Table of formation energy, transverse speed of sound, longitudinal speed of sound and bulk modulus for crystals of three elements

For 10 crystals of three elements, the formation energy, transverse speed of sound, longitudinal speed of sound and bulk modulus were calculated with PET-OMat-S in UPET 0.3.1. The results are listed in the table below.

| crystal | formation energy (eV/atom) | transverse speed of sound (km/s) | longitudinal speed of sound (km/s) | bulk modulus (GPa) |
|---|---|---|---|---|
| Al4Ni3Ru (Im-3m) | -0.676 | 3.517 | 6.57 | 171 |
| Al3Co2Ag (P4/mmm) | -0.421 | 3.163 | 5.80 | 129 |
| TiV3Mo8 (P-4m2) | 0.274 | 2.441 | 5.63 | 194 |
| Zr7HfS4 (Cm) | -1.069 | 2.753 | 5.27 | 114 |
| TaW12Mo (P-1) | -0.037 | 2.689 | 5.03 | 284 |
| Fe2Co3Pt (P-3m1) | -0.053 | 2.486 | 4.97 | 181 |
| MnCoSb (I-4m2) | -0.113 | 2.313 | 4.72 | 121 |
| Ni2PdPt2 (Cm) | -0.045 | 2.144 | 4.45 | 203 |
| Cd5Hg2S7 (R3m) | -0.496 | 1.818 | 3.77 | 52 |
| BaMnPb2 (I4/mmm) | -0.076 | 1.175 | 2.28 | 25 |

The formation energy ranges from -1.069 eV/atom for Zr7HfS4 to 0.274 eV/atom for TiV3Mo8. There is a general tendency for the formation energy to be higher where the bulk modulus is higher. Compare Al4Ni3Ru (bulk modulus 171 GPa, formation energy -0.676 eV/atom) with BaMnPb2 (bulk modulus 25 GPa, formation energy -0.076 eV/atom). The bulk modulus is higher for Al4Ni3Ru, but the formation energy is lower, contrary to the tendency.